This page collects calculated elastic constant C11 and shear modulus for 18 crystals that contain germanium. The calculations used SevenNet-0 in SevenNet.

| crystal | structure | C11 (GPa) | shear modulus (GPa) |
|---|---|---|---|
| Ba3Cu3SiGe2 | R32 | 59.7 | 16.6 |
| Ge3As4 | Fd-3m | 66.1 | 3.8 |
| Cd4SiGeO8 | I-4 | 94.0 | 22.3 |
| TiSi3Ge4 | P-43m | 96.3 | 11.8 |
| ScNi2Ge2 | I4/mmm | 142.4 | 21.9 |
| Zn4SiGeO8 | I-4 | 150.1 | 39.2 |
| Cd2Ge2N3Cl3 | R3 | 159.1 | 19.6 |
| Ge3Sn3N8 | P-6 | 177.1 | 46.8 |
| GeSe | rock salt | 180.9 | 39.3 |
| MgGeO2 | R-3m | 213.4 | 41.7 |
| ZnCdGeSnO6 | R3 | 244.7 | 38.3 |
| SrGe2PbO6 | P4/mmm | 249.6 | 95.3 |
| ZnGeN2 | R3m | 259.5 | 66.1 |
| GeSn2N4 | R3m | 277.6 | 74.8 |
| YTaSiGeO8 | I-4 | 302.5 | 57.8 |
| ZnGeO3 | R-3 | 313.1 | 35.9 |
| YTaSiGeO8 | I-4m2 | 320.3 | 68.1 |
| LuTaSiGeO8 | I-4m2 | 345.9 | 78.5 |

LuTaSiGeO8 has the highest elastic constant C11 here (345.9 GPa). Ba3Cu3SiGe2 has the lowest (59.7 GPa). On the whole, the elastic constant C11 is higher in crystals whose shear modulus is higher. An example against the trend: Ge3Sn3N8 has a shear modulus of 46.8 GPa, ZnGeO3 one of 35.9 GPa. The elastic constant C11 of Ge3Sn3N8 is 177.1 GPa, which is lower than 313.1 GPa for ZnGeO3. The comparison of SrGe2PbO6 with YTaSiGeO8 (I-4) gives one more exception. Here SrGe2PbO6 has the higher shear modulus of the two, at 95.3 GPa compared with 57.8 GPa. But SrGe2PbO6 has a lower elastic constant C11, at 249.6 GPa compared with 302.5 GPa for YTaSiGeO8 (I-4). Averaged over the 3 crystals that contain tantalum, the elastic constant C11 is 322.9 GPa. For the rest it is 178.9 GPa.